The table lists the band gap and effective electron mass of 6 single layers, all calculated with rVV10 in VASP.

\begin{tabular}{lrr}
\hline
crystal & band gap (eV) & electron mass (mₑ) \\
\hline
SnS2 & 1.429 & 0.39 \\
HfS2 & 1.338 & 0.44 \\
V2MoO8 & 1.228 & 0.98 \\
Sn4SeS7 & 1.216 & 0.39 \\
SnBiSbTe4 & 0.688 & 0.10 \\
HfIn2Se3 & 0.509 & 0.49 \\
\hline
\end{tabular}

The band gap ranges from 0.509 eV for HfIn2Se3 to 1.429 eV for SnS2. For these crystals, knowing the effective electron mass says little about the band gap. Averaged over the 3 crystals that contain sulfur, the band gap comes to 1.328 eV. For the others the mean is 0.808 eV.